Calculation record: formation energy, volume per atom and band gap of crystals that contain oxygen

Listed below are 12 crystals that contain oxygen with their formation energy, volume per atom and band gap, calculated in VASP 6.6.1 at the SCAN level.

| crystal | structure | formation energy (eV/atom) | volume per atom (Å³) | band gap (eV) |
|---|---|---|---|---|
| LiAgO | half-Heusler | -0.77 | 12.6 | 0.0 |
| TiCO4 | Cmmm | -1.14 | 8.1 | 0.0 |
| MgZn2CdO4 | Pm | -1.81 | 13.4 | 1.2 |
| TiPbO4 | Cmmm | -2.13 | 12.1 | 1.2 |
| TaSbO5 | Amm2 | -2.24 | 13.6 | 1.9 |
| Sr2SO5 | C2/m | -2.57 | 15.2 | 3.4 |
| HfSiGeO6 | P2 | -2.77 | 17.9 | 5.0 |
| ZrHfSiGeO8 | I-4m2 | -3.17 | 11.2 | 5.4 |
| BaCaZr2O6 | Amm2 | -3.61 | 14.4 | 3.9 |
| Ba2HfTiO6 | P4/mmm | -3.62 | 13.6 | 2.2 |
| LuYAl2O6 | R32 | -3.72 | 9.9 | 6.0 |
| YAlO3 | R-3c | -3.73 | 10.0 | 5.7 |

In the table, the formation energy of LiAgO (-0.77 eV/atom) is the highest, and that of YAlO3 (-3.73 eV/atom) the lowest. As a tendency, the crystals with the higher formation energies have the smaller band gaps. Compared with Ba2HfTiO6, HfSiGeO6 has a higher formation energy (-2.77 eV/atom against -3.62 eV/atom) but a band gap that is larger (5.0 eV against 2.2 eV). This pair runs against the tendency.